CP2K 2026.2 calculations with PBE gave the band gaps of the 12 crystals that contain thallium in the table. All crystal structures had been relaxed with r2SCAN before these calculations. Mean atomic masses come from the chemical formulas, not from the calculations.

```
crystal,band gap (eV),mean atomic mass (u)
TlHgCl3 (cubic perovskite),0.0,102.3
TlSbO3 (R-3),2.5,74.8
TlI (Cmcm),2.1,165.6
Tl2SnCl6 (Fm-3m),2.4,82.2
CsTlCl3 (Fm-3m),1.0,88.7
GaInTl2Se4 (I-42m),0.6,113.6
KTiTlF6 (P3m1),3.7,45.0
TiTl2F6 (P-3m1),3.8,63.4
MgTlBi (P4/nmm),0.0,145.9
Tl6SiGeF14 (Cmmm),3.5,72.4
SrTl2PbI6 (C2/m),2.4,146.5
InTlSe2 (I4/mcm),0.6,119.3
```

A higher mean atomic mass generally goes with a smaller band gap here, though not in every case. An exception: TlI has a higher mean atomic mass than TlHgCl3 (165.6 u against 102.3 u), yet its band gap is larger (2.1 eV against 0.0 eV). If the table is split, the 3 crystals that contain fluorine come to a mean band gap of 3.7 eV, the rest to 1.3 eV. Some of these crystals exist only on paper, and calculations of this kind do not show which of them can be made.